# Films that contain palladium: work function, surface energy and density of states near the Fermi level

Here are the calculated work function, surface energy and density of states near the Fermi level of 10 films that contain palladium. Method: PBEsol, run in Quantum ESPRESSO 7.5.

\begin{tabular}{lrrrrr}
\hline
crystal & crystal structure & film & work function (eV) & surface energy (J/m²) & DOS within 0.2 eV of the Fermi level (states/eV per atom) \\
\hline
NiPd3(001) & C2/c & 4.4 Å & 5.266 & 1.7 & 1.64 \\
AuPd(11-20) & WC type & 8.4 Å & 5.195 & 1.7 & 0.93 \\
CoNi2Pd2(110) & I4mm & 3.7 Å & 5.051 & 2.2 & 1.51 \\
NiPd2IrSi2(11-20) & P3m1 & 4.0 Å & 4.876 & 1.9 & 0.73 \\
FePd(10-10) & NiAs type & 9.3 Å & 4.875 & 1.8 & 0.81 \\
AlPd(110) & CsCl type & 10.8 Å & 4.843 & 1.4 & 0.34 \\
Pd2Ge(10-10) & P-62m & 11.6 Å & 4.804 & 1.6 & 0.29 \\
Al6Ni5Pd(001) & C2/m & 12.3 Å & 4.790 & 1.8 & 0.47 \\
TiZnPd2(110) & P4/mmm & 4.6 Å & 4.461 & 1.4 & 0.68 \\
LaInPd2(10-10) & P6\_3/mmc & 8.0 Å & 3.441 & 1.4 & 0.65 \\
\hline
\end{tabular}

A higher density of states near the Fermi level tends to go with a larger work function. TiZnPd2(110) is an exception. Its density of states near the Fermi level is higher than that of AlPd(110) (0.68 states/eV per atom against 0.34 states/eV per atom), but its work function is smaller (4.461 eV against 4.843 eV).